For 13 crystals of two elements I calculated the volume per atom and density with LAK, using VASP. The results are in the table. I took the mean atomic mass directly from the formula, as it did not come out of the calculations.

```
crystal    structure  mean atomic mass (u)  volume per atom (Å³)  density (g/cm³)
MgH2            Pa-3                   8.8                 9.150              1.6
BP       zinc blende                  20.9                11.809              2.9
CoGe           P2_13                  65.8                12.452              8.8
Ni5Ge3          C2/c                  63.9                12.714              8.3
TiSi2           Cmcm                  34.7                14.298              4.0
GeO2          P6_422                  34.9                16.584              3.5
Ti7Ir           Pm-3                  65.9                17.010              6.4
AgMo            Cmmm                 101.9                17.387              9.7
HfIr       CsCl type                 185.4                17.860             17.2
WSb2            Pnnm                 142.5                23.845              9.9
CdCl2           Pnnm                  61.1                25.549              4.0
ZnTe          P6_422                  96.5                27.545              5.8
SrCd       CsCl type                 100.0                35.233              4.7
```

The volume per atom ranged from 9.150 Å³ for MgH2 up to 35.233 Å³ for SrCd. Crystals with a higher mean atomic mass mostly had a larger volume per atom as well.

This did not hold for CoGe compared with GeO2. With a higher mean atomic mass of 65.8 u against 34.9 u, CoGe still had a smaller volume per atom, 12.452 Å³ against 16.584 Å³. Similar mean atomic mass did not mean similar volume per atom here: AgMo and SrCd had 101.9 u and 100.0 u, but 17.387 Å³ and 35.233 Å³.